# Films that contain cadmium: mean nearest-neighbour distance and ionisation energy

The mean nearest-neighbour distance and ionisation energy in this table were calculated for 10 films that contain cadmium with PBEsol. The calculations were run in the unnamed plane-wave code.

| crystal | crystal structure | film | mean nearest-neighbour distance (Å) | ionisation energy (eV) |
|---|---|---|---|---|
| ZnCdSe2(11-20) | R3m | 6.2 Å | 2.45 | 5.7 |
| ZnBe2CdTe3Se(010) | Cm | 10.3 Å | 2.38 | 5.5 |
| Cd4As2S(11-20) | P3m1 | 6.7 Å | 2.50 | 5.2 |
| Zn2CdHgS4(11-20) | P3m1 | 5.9 Å | 2.32 | 6.0 |
| HfCdO3(11-20) | R3c | 8.3 Å | 2.04 | 6.3 |
| CdHg2Se2S(100) | Cmc2_1 | 12.8 Å | 2.56 | 5.6 |
| CdHgTeS(11-20) | R3m | 6.5 Å | 2.56 | 5.4 |
| ZnCd2Hg2S5(010) | Cm | 6.1 Å | 2.40 | 5.7 |
| Be3CdSeS3(11-20) | R3m | 3.6 Å | 2.08 | 6.5 |
| ZnCdO2(11-20) | P3m1 | 16.8 Å | 1.99 | 5.7 |

The ionisation energy is highest for Be3CdSeS3(11-20) and lowest for Cd4As2S(11-20), with values of 6.5 eV and 5.2 eV. As a rule, though with some exceptions, the crystals with the larger mean nearest-neighbour distances have the lower ionisation energies. Not every pair follows the pattern. For ZnCdSe2(11-20) and ZnBe2CdTe3Se(010), the mean nearest-neighbour distances are 2.45 Å and 2.38 Å, so ZnCdSe2(11-20) has the larger mean nearest-neighbour distance, yet the ionisation energies are 5.7 eV and 5.5 eV, and the ionisation energy of ZnCdSe2(11-20) is the higher one.